### Calculated band gap and mean nearest-neighbour distance for crystals that contain yttrium

This entry collects band gap and mean nearest-neighbour distance of 13 crystals that contain yttrium. We calculated everything with r2SCAN, using the unnamed code. For the mean atomic mass, the formula is all we need, so it isn't a result of the calculations.

```
crystal	structure	band gap (eV)	mean nearest-neighbour distance (Å)	mean atomic mass (u)
YC2	I4/mmm	0.0	1.677	37.6
YNbO4	I4_1/a	4.4	1.951	41.0
LiYRhSb	F-43m	0.9	2.867	80.1
Y2CuO4	I4/mmm	0.0	2.103	43.6
YS	rock salt	0.0	2.763	60.5
YScNb2O8	I-4	4.0	1.941	37.3
YPd2Ge2	I4/mmm	0.0	2.615	89.4
Y2ScAlO6	C2/m	4.8	1.984	34.6
YN	rock salt	0.6	2.448	51.5
YPO4	I4_1/amd	6.6	1.670	30.6
Y3O	P6_322	0.0	2.452	70.7
YN	P6_3/mmc	1.1	2.320	51.5
LaYN2	P4/mmm	0.0	2.559	64.0
```

- LiYRhSb comes out with the largest mean nearest-neighbour distance, 2.867 Å. The smallest mean nearest-neighbour distance belongs to YPO4, at 1.670 Å.
- Roughly speaking, mean nearest-neighbour distance follows mean atomic mass: a higher mean atomic mass mostly goes with a larger mean nearest-neighbour distance.
- YC2 and Y2ScAlO6 don't fit this. The mean atomic mass of YC2 is higher (37.6 u vs. 34.6 u), but its mean nearest-neighbour distance of 1.677 Å is smaller than the 1.984 Å of Y2ScAlO6.
- Y3O and YS are another exception: Y3O has the higher mean atomic mass (70.7 u against 60.5 u), yet its mean nearest-neighbour distance is smaller than that of YS (2.452 Å against 2.763 Å).